For this part of the report, 6 crystals with the cubic perovskite structure that contain hydrogen were calculated with PBEsol in VASP, and their densities are given in the table. Unlike the other columns, the mean atomic mass did not come from the calculations, since it follows from the formula alone.

| crystal | density (g/cm³) | mean atomic mass (u) |
|---|---|---|
| CsSrH3 | 3.4 | 44.7 |
| CaNiH3 | 4.0 | 20.4 |
| KCrH3 | 2.7 | 18.8 |
| RbZnH3 | 4.3 | 30.8 |
| SrAuH3 | 8.0 | 57.5 |
| CsMnH3 | 4.6 | 38.2 |

Crystals with a higher density tended to have a higher mean atomic mass as well. An exception to this was RbZnH3: its density (4.3 g/cm³) was higher than that of CsSrH3 (3.4 g/cm³), but its mean atomic mass (30.8 u) was lower than that of CsSrH3 (44.7 u). Although its atoms were heavier, CsSrH3 was less dense than RbZnH3 because they took up more room, with a volume per atom of 22.15 Å³ against 11.81 Å³. Of all the crystals in the table, SrAuH3 had the highest density (8.0 g/cm³), and KCrH3 had the lowest density (2.7 g/cm³).